The table below lists the band gaps of 6 crystals that contain oxygen, as calculated with optB88-vdW in VASP 6.6.1. The structures used here are those obtained from a previous relaxation with r2SCAN. The column of mean atomic mass is obtained from the formula of each crystal rather than from the calculations.

```
crystal    structure  mean atomic mass (u)  band gap (eV)
SnSiO4         P-6m2                  35.1          2.798
Ga2O3           R-3c                  37.5          2.894
Ta3NbO10          Cm                  56.8          1.975
Ba2TaGaO6      Fm-3m                  62.1          4.017
BaCaHf2O6     P4/mmm                  63.0          3.719
LaTaO4          P2/c                  64.0          3.966
```

The band gap is largest for Ba2TaGaO6, at 4.017 eV, and smallest for Ta3NbO10, at 1.975 eV. Crystals with a larger band gap tend, on the whole, to have a higher mean atomic mass as well. One departure concerns SnSiO4 and Ta3NbO10. With a band gap of 2.798 eV, SnSiO4 exceeds Ta3NbO10 (1.975 eV), while its mean atomic mass, at 35.1 u, is lower than that of Ta3NbO10, at 56.8 u.